Carbon interstitials compared by density of states near the Fermi level, maximum shift of a host atom and defect formation energy

For 8 carbon interstitials, the following table gives the density of states near the Fermi level, maximum shift of a host atom and defect formation energy. All values were calculated with r2SCAN, using the unnamed plane-wave code.

| crystal | crystal structure | defect | DOS within 0.4 eV of the Fermi level (states/eV per atom) | max. shift of a host atom (Å) | defect formation energy (eV) |
|---|---|---|---|---|---|
| ZrTiH2 | Pmmm | C interstitial, cell of 33 atoms | 0.477 | 0.1 | -0.566 |
| Zr3C2 | R-3c | C interstitial, cell of 31 atoms | 0.476 | 0.1 | -1.833 |
| AlNi | R-3m | C interstitial, cell of 33 atoms | 0.438 | 0.1 | 1.604 |
| Al6CoNi3Ru2 | Cmmm | C interstitial, cell of 37 atoms | 0.386 | 0.3 | 2.709 |
| Al6Co3NiRu2 | Pmmm | C interstitial, cell of 25 atoms | 0.310 | 0.4 | 2.755 |
| Ta2WMoP4 | Amm2 | C interstitial, cell of 25 atoms | 0.303 | 0.1 | 3.569 |
| TiC | R-3m | C interstitial, +3% biaxial strain in the (111) plane, cell of 33 atoms | 0.179 | 0.4 | 2.872 |
| Si4GeSn2C5 | Cm | C interstitial, cell of 37 atoms | 0.101 | 0.6 | 3.719 |

No crystal in the table exceeds the C interstitial in ZrTiH2 in density of states near the Fermi level, which reaches 0.477 states/eV per atom there, and none falls below the C interstitial in Si4GeSn2C5, at 0.101 states/eV per atom. As a rule, though not always, the crystals whose density of states near the Fermi level is higher are those whose defect formation energy is lower. Not every pair fits, however. For the C interstitial in ZrTiH2 and the C interstitial in Zr3C2 the density of states near the Fermi level is 0.477 states/eV per atom and 0.476 states/eV per atom, and the defect formation energy is -0.566 eV and -1.833 eV, so the higher density of states near the Fermi level here goes with the higher defect formation energy. If we separate the 3 crystals that contain carbon from the rest, we find a mean density of states near the Fermi level of 0.252 states/eV per atom for them and of 0.383 states/eV per atom for the others. These are neutral defects, and the energies quoted assume that atoms are exchanged with the pure elements.